This table reports the effective electron mass and minimum direct gap of 7 crystals that contain magnesium, calculated with TPSS using VASP. The geometries used here come from an earlier relaxation with PBEsol. As for the mean atomic mass, it is fixed by the formula and does not depend on the calculations.

| crystal | structure | mean atomic mass (u) | electron mass (mₑ) | minimum direct gap (eV) |
|---|---|---|---|---|
| MgZn2Se3 | I-4m2 | 65.33 | 0.139 | 1.90 |
| MgZn2CdO4 | P3m1 | 41.43 | 0.161 | 0.47 |
| Mg3Sn2O5 | I4/mmm | 39.03 | 0.288 | 1.32 |
| Mg2GeH2O5 | Imm2 | 20.33 | 0.451 | 4.22 |
| Mg2SnH2O5 | Imm2 | 24.93 | 0.473 | 2.62 |
| MgMoO4 | I4_1/amd | 30.71 | 1.564 | 3.80 |
| MgWO4 | I4_1/amd | 45.36 | 1.650 | 4.51 |

At the upper end of the range of effective electron mass lies MgWO4 with 1.650 mₑ, and at the lower end MgZn2Se3 with 0.139 mₑ. Crystals with a larger effective electron mass tend to have a larger minimum direct gap as well. One deviation concerns MgZn2CdO4 and MgZn2Se3, where the effective electron mass is larger for MgZn2CdO4 (0.161 mₑ, compared with 0.139 mₑ for MgZn2Se3) but the minimum direct gap of MgZn2CdO4 (0.47 eV) is smaller than that of MgZn2Se3 (1.90 eV).

It should be kept in mind that such calculations do not tell whether every one of these crystals can be made. Several exist only on paper.